The table lists density of states near the Fermi level, density and formation energy for 10 crystals that contain phosphorus, calculated with PBEsol in ABINIT. Mean atomic mass comes from the formula alone, not from the calculations.

```
crystal            DOS within 0.2 eV of the Fermi level (states/eV per atom)  density (g/cm³)  mean atomic mass (u)  formation energy (eV/atom)
Nb2PC (P6_3/mmc)                                                       0.320             7.12                    57                     -0.8991
BSbAsP (R3m)                                                           0.230             5.47                    60                     -0.0099
In2BAsP2 (I-4m2)                                                       0.076             5.01                    63                      0.0980
GaSb2AsP2 (I-4m2)                                                      0.241             4.88                    75                      0.1492
AlB2Sb2P (I-4m2)                                                       0.246             4.82                    54                      0.2882
GaBAsP (R3m)                                                           0.069             4.62                    47                      0.0201
SnP3 (R-3m)                                                            0.236             4.35                    53                     -0.0587
Ga3SbP4 (I-42m)                                                        0.298             4.24                    57                     -0.0792
GeP3 (R-3m)                                                            0.217             4.03                    41                     -0.0520
Li2CuP (P6_3/mmc)                                                      0.092             3.43                    27                     -0.5794
```

- The mean atomic mass and the density tend to rise together, with some exceptions.
- Not every pair follows this. For GaSb2AsP2 the mean atomic mass is 75 u, for Nb2PC it is 57 u, yet the density of GaSb2AsP2, at 4.88 g/cm³, is lower than the 7.12 g/cm³ of Nb2PC.
- The lower density of GaSb2AsP2 comes entirely from the room its atoms take up (25.532 Å³ each, against 13.338 Å³ for Nb2PC). Its atoms are heavier, which works the other way but not by enough.